### Young's modulus, density, volume per atom and Poisson's ratio across crystals of 5 elements

Below you'll find 17 crystals of 5 elements with their Young's modulus, density, volume per atom and Poisson's ratio. These are calculated values. The method was Stillinger-Weber, run in LAMMPS 22 Jul 2025.

```
crystal                Young's modulus (GPa)  density (g/cm³)  volume per atom (Å³)  Poisson's ratio
Zn4Hg2Te4SeS (C2)                         56             6.44                27.585            0.339
Cd3Hg3Te3Se2S (Cm)                        53             6.90                30.299            0.318
Zn3CdHg2Te3Se3 (P31m)                     55             6.63                27.741            0.334
Cd2Hg6Te6SeS (Pm)                         44             7.53                31.764            0.337
Zn2Cd3TeSeS3 (P1)                         84             5.14                24.898            0.288
Zn2CdHgTe2Se2 (Pm)                        61             6.32                28.147            0.310
Zn3Cd3Te4SeS (P1)                         67             5.62                28.439            0.307
Zn7CdTe4Se2S2 (Pm)                        85             5.32                25.420            0.320
ZnCd3Te2SeS (Pmm2)                        68             5.59                28.553            0.286
Zn2Cd2Te2SeS (Amm2)                       71             5.51                27.190            0.302
Zn3Cd5Te2Se2S4 (Cm)                       85             5.25                25.715            0.279
Zn2Hg6Te6SeS (R3m)                        45             7.56                30.364            0.347
Zn6Cd2TeSeS6 (Pm)                         97             4.68                22.529            0.306
ZnCd3TeSe2S (Pm)                          79             5.51                27.108            0.276
Cd2Hg2TeSeS2 (Amm2)                       64             6.72                27.712            0.304
ZnCd2Hg3Te3Se3 (Cm)                       54             7.01                29.836            0.320
Zn3CdTeSe2S (Cm)                          83             5.27                24.665            0.299
```

Zn6Cd2TeSeS6 comes out with the highest Young's modulus, 97 GPa. At the other end is Cd2Hg6Te6SeS, with 44 GPa. Young's modulus and density mostly move in opposite directions. Where the Young's modulus is higher, the density is usually lower.

Against this, Cd2Hg2TeSeS2 has a higher Young's modulus than Zn4Hg2Te4SeS (64 GPa against 56 GPa). Its density, 6.72 g/cm³, is higher than that of Zn4Hg2Te4SeS, 6.44 g/cm³. 8 crystals in the table contain mercury. Their mean Young's modulus is 54 GPa, against 80 GPa for the others.